## Calculated formation energies for crystals that contain titanium

Below you'll find 11 crystals that contain titanium with their formation energies. These are calculated values. The method was PBE, run in CP2K 2026.2. The mean atomic mass is simply taken from the composition.

| crystal | formation energy (eV/atom) | mean atomic mass (u) |
|---|---|---|
| ZrTi3O8 (C222) | −3.1095 | 30.2 |
| ZrHfTi2O8 (P-4m2) | −3.1559 | 41.1 |
| Ti4Al3Ga (Pmmm) | −0.4255 | 42.8 |
| HfTiV2Si8 (Cm) | −0.3948 | 46.1 |
| Ti2CoNiGe2 (Pmn2_1) | −0.5918 | 59.8 |
| ZrTi2PtSi4 (Pm) | −0.6392 | 61.8 |
| Ti3In (P6_3/mmc) | −0.1328 | 64.6 |
| Ti3Se4 (P6_3/m) | −1.2161 | 65.6 |
| Ti2NiPtSi2 (P2_1/m) | −0.9243 | 67.6 |
| Zr2TiGe (Heusler) | −0.2063 | 75.7 |
| HfTiN (P-42_1m) | −1.2795 | 80.1 |

I see no clear relation between mean atomic mass and formation energy in this table. The mean formation energy is −1.7777 eV/atom for the 4 crystals that contain zirconium. It is −0.7093 eV/atom for all others. The formation energy ranges from −3.1559 eV/atom for ZrHfTi2O8 to −0.1328 eV/atom for Ti3In.